Crystals of space group I-4m2 that contain oxygen: band gap and formation energy

The band gap and formation energy in the following table were computed in SIESTA 5.4.2 with PBE, for 10 crystals of space group I-4m2 that contain oxygen.

| crystal | band gap (eV) | formation energy (eV/atom) |
|---|---|---|
| TiCu2PbO4 | 0.0 | -1.253 |
| TiAg2PbO4 | 0.0 | -1.219 |
| Na2TiPbO4 | 0.7 | -1.886 |
| LaNbSi2O8 | 2.3 | -2.703 |
| Zr2SiSnO8 | 3.4 | -2.622 |
| Zr2SiPbO8 | 1.7 | -2.431 |
| K2TiPbO4 | 0.9 | -1.720 |
| Li2TiPbO4 | 0.3 | -2.011 |
| CoSbO4 | 0.0 | -0.932 |
| NbVO4 | 0.0 | -2.528 |

On the whole, the formation energy tends to be lower where the band gap is larger. This does not hold for K2TiPbO4 and NbVO4. Although K2TiPbO4 has a larger band gap, 0.9 eV against 0.0 eV, its formation energy of -1.720 eV/atom is higher than the -2.528 eV/atom of NbVO4. The formation energy rises steadily along the series Li2TiPbO4 -2.011 eV/atom, Na2TiPbO4 -1.886 eV/atom, K2TiPbO4 -1.720 eV/atom, in which one element descends its group of the periodic table. The band gaps here come from PBE, and those are usually smaller than measured ones.